### Formation energy, longitudinal speed of sound and elastic constant C11: calculated values for crystals that contain iron

For 15 crystals that contain iron, the formation energy, longitudinal speed of sound and elastic constant C11 were calculated with SevenNet-0 in SevenNet. The results are listed in the table below.

| crystal | formation energy (eV/atom) | longitudinal speed of sound (km/s) | C11 (GPa) |
|---|---|---|---|
| FeCo3Ni3 (R3m) | 0.069 | 4.046 | 145.2 |
| Hf3Fe3Ge2Pb (P-62m) | -0.343 | 3.625 | 152.7 |
| Fe8Ni3Cu (P-3m1) | 0.029 | 3.784 | 176.2 |
| BeFeNi2 (P4/mmm) | -0.205 | 5.057 | 203.7 |
| HfNbFe4 (F-43m) | -0.302 | 4.688 | 207.2 |
| FeNi3 (Cu3Au type) | -0.037 | 5.323 | 218.6 |
| Al2Fe5 (R-3m) | -0.263 | 5.655 | 222.2 |
| MnFe3Ni12 (P4/mmm) | -0.039 | 5.392 | 225.0 |
| MnFeNi9Pt (P4mm) | -0.044 | 5.251 | 246.0 |
| FeNi6Pt (P4/mmm) | -0.005 | 5.152 | 254.7 |
| Nb2Fe3Mo (R-3m) | -0.138 | 5.379 | 264.9 |
| MnFe2Co (P3m1) | -0.054 | 5.691 | 284.9 |
| Fe2Ni9Pt (P-3m1) | -0.017 | 5.325 | 314.3 |
| FeNi2Pt (R-3m) | 0.051 | 5.134 | 357.1 |
| MnFe2Ni (P3m1) | -0.045 | 6.718 | 419.9 |

The formation energy ranges from -0.343 eV/atom for Hf3Fe3Ge2Pb to 0.069 eV/atom for FeCo3Ni3. In this set of crystals, formation energy and elastic constant C11 appear to be unrelated.